A table of shear modulus and volume per atom for crystals of space group Cmcm that contain oxygen

Here we look at 11 crystals of space group Cmcm that contain oxygen. Their shear modulus and volume per atom, as listed below, are results of calculations with SevenNet-l3i5, performed in SevenNet.

```
crystal   shear modulus (GPa)  volume per atom (Å³)
ZnSi2O5                  73.2                   9.9
MgGe2O5                  72.9                  11.1
MgHf2O5                  63.5                  13.5
Hf2ZnO5                  53.6                  13.7
LaGdCuO4                 49.3                  13.9
MgMoO4                   34.4                  13.9
MgZr2O5                  56.7                  14.0
LiTaO3                   15.1                  14.7
CaHf2O5                  54.5                  14.7
CaIrS2O                  30.2                  16.9
YBiSeO2                  20.5                  18.8
```

Of the crystals in the table, ZnSi2O5 has the highest shear modulus, 73.2 GPa, and LiTaO3 has the lowest, 15.1 GPa. There is a general tendency for the volume per atom to be smaller where the shear modulus is higher. The tendency does not hold for every pair. Compare CaHf2O5 and MgMoO4: CaHf2O5 has the higher shear modulus (54.5 GPa against 34.4 GPa), while its volume per atom is larger (14.7 Å³ against 13.9 Å³).